**Crystals that contain phosphorus: calculated mean nearest-neighbour distance and formation energy**

The mean nearest-neighbour distance and formation energy shown below for 12 crystals that contain phosphorus were calculated with MACE-MPA-0, with every run done in MACE 0.3.16.

| crystal | structure | mean nearest-neighbour distance (Å) | formation energy (eV/atom) |
|---|---|---|---|
| AlBP2 | P3m1 | 2.09 | -0.18 |
| AlGa2InP3N | Cm | 2.18 | -0.33 |
| InB5Sb4P2 | P3m1 | 2.18 | 0.27 |
| Fe3NiP2 | Pmn2_1 | 2.20 | -0.48 |
| CuP2 | P2_1/c | 2.22 | -0.12 |
| NiP2 | Pa-3 | 2.23 | -0.36 |
| LiP5 | Pna2_1 | 2.25 | -0.19 |
| VMnP2 | Pmn2_1 | 2.34 | -0.66 |
| WMoSbAsP2 | Cm | 2.46 | -0.13 |
| MgCuPCl | I-4m2 | 2.49 | -0.57 |
| CaZn2AsP | P3m1 | 2.59 | -0.68 |
| SrPI | I4mm | 2.73 | -0.79 |

On the whole, the higher the formation energy, the smaller the mean nearest-neighbour distance. WMoSbAsP2 goes against the trend when set beside Fe3NiP2. Its formation energy is higher, -0.13 eV/atom against -0.48 eV/atom, while its mean nearest-neighbour distance is larger, 2.46 Å against 2.20 Å. SrPI has the largest mean nearest-neighbour distance in the set, at 2.73 Å, while the smallest mean nearest-neighbour distance belongs to AlBP2, at 2.09 Å.